Summary of volume per atom, bulk modulus and density for crystals of space group Pm-3m

For 8 crystals of space group Pm-3m, the volume per atom, bulk modulus and density were calculated in CP2K 2026.2 with rev-vdW-DF2, and the table collects the results.

| crystal | volume per atom (Å³) | bulk modulus (GPa) | density (g/cm³) |
|---|---|---|---|
| Sc3GaGe | 24.97 | 58 | 3.69 |
| Pb4TeS3 | 30.06 | 48 | 7.27 |
| S | 17.34 | 85 | 3.07 |
| Sc4Se3S | 19.58 | 91 | 4.76 |
| Na4HF3 | 12.65 | 39 | 2.46 |
| Sc3GaC | 17.69 | 104 | 4.07 |
| Sc3GaSi | 24.15 | 60 | 3.20 |
| Bi | 35.91 | 45 | 9.66 |

For density, the extremes were Bi at 9.66 g/cm³ and Na4HF3 at 2.46 g/cm³. Where the volume per atom was larger, the density was usually higher too. A counterexample was Sc3GaGe compared with Sc4Se3S. Its volume per atom of 24.97 Å³ exceeded the 19.58 Å³ of Sc4Se3S, but its density of 3.69 g/cm³ was lower than the 4.76 g/cm³ of Sc4Se3S. The relation used was density = 1.6605 × (mean atomic mass in u) / (volume per atom in Å³), giving g/cm³.